The table lists the gap between filled and empty levels and maximum atomic spin moment of 12 point defects in crystals that contain magnesium, as calculated with PBE+D3(BJ) in VASP.

\begin{tabular}{lrrrr}
\hline
crystal & crystal structure & defect & gap between filled and empty levels (eV) & max. spin moment of an atom (μB) \\
\hline
Mg2BrCl3 & P3m1 & Cl vacancy (site 2 of 3), cell of 23 atoms & 0.313 & 0.0 \\
MgPbI4 & P-3m1 & I vacancy (next to 3 Pb), cell of 23 atoms & 0.281 & 0.1 \\
MgCl2 & R-3m & Mg vacancy, +2\% biaxial strain in the (0001) plane, cell of 35 atoms & 0.000 & 0.2 \\
MgPb3I8 & P2/m & H interstitial, cell of 25 atoms & 0.626 & 0.2 \\
MgSiO3 & R3c & Si vacancy, cell of 39 atoms & 0.000 & 0.4 \\
MgI2 & CdI2 type & Se-doped, cell of 27 atoms & 0.374 & 0.4 \\
MgCdI2Br2 & Pmm2 & S-doped, cell of 24 atoms & 0.000 & 0.4 \\
MgBr2 & CdI2 type & Se-doped, −0.5\% biaxial strain in the (0001) plane, cell of 27 atoms & 0.452 & 0.5 \\
CaMgCl4 & C2/m & Se-doped, cell of 36 atoms & 0.583 & 0.5 \\
Mg3H4O5 & P-3m1 & H vacancy (site 1 of 2), cell of 47 atoms & 0.000 & 0.5 \\
MgZnH4O4 & C2/m & Cu-doped, cell of 40 atoms & 0.829 & 0.6 \\
MgZnO2 & Pmma & Mn-doped, cell of 32 atoms & 0.000 & 4.3 \\
\hline
\end{tabular}

No clear relation between the maximum atomic spin moment and the gap between filled and empty levels is seen in this table.